### Point defects in crystals that contain oxygen: gap between filled and empty levels and maximum atomic spin moment

For 12 point defects in crystals that contain oxygen, the gap between filled and empty levels and maximum atomic spin moment were calculated with HSE06@PBE, using GPAW, and the results are collected in the following table. Structural relaxation was carried out beforehand, with PBEsol.

\begin{tabular}{lrrrr}
\hline
crystal & crystal structure & defect & gap between filled and empty levels (eV) & max. spin moment of an atom (μB) \\
\hline
SiO2 & P3\_121 & Si vacancy, cell of 26 atoms & 0.8 & 0.609 \\
Zn3BeO4 & I-42m & Zn vacancy (site 1 of 2), cell of 31 atoms & 1.6 & 0.264 \\
Au2O3 & Fdd2 & N-doped, cell of 30 atoms & 2.5 & 0.313 \\
In2Si2O7 & C2/m & 4.76\% N & 2.5 & 0.265 \\
Mg2SiO4 & spinel & F interstitial, cell of 29 atoms & 3.5 & 0.397 \\
HfO2 & I4\_1/amd & Hf vacancy, cell of 29 atoms & 1.7 & 0.376 \\
Na3BiO4 & Cmmm & 12.5\% N, −0.8\% biaxial strain in the (001) plane & 1.8 & 0.281 \\
LiTaO3 & R3c & Ru-doped, cell of 40 atoms & 2.6 & 1.891 \\
Zr3HfO8 & P-42m & Zr vacancy (4-fold site), cell of 23 atoms & 1.5 & 0.409 \\
Ga2O3 & C2/m & 8.33\% N & 2.9 & 0.299 \\
Mg5ZnO6 & C2/m & 10\% Au & 1.5 & 0.453 \\
Y2TaNbO8 & P1 & P-doped, cell of 24 atoms & 1.4 & 0.194 \\
\hline
\end{tabular}

No clear connection between the gap between filled and empty levels and the maximum atomic spin moment can be seen among these crystals. The maximum atomic spin moment ranges from 0.194 μB for P-doped Y2TaNbO8 to 1.891 μB for Ru-doped LiTaO3.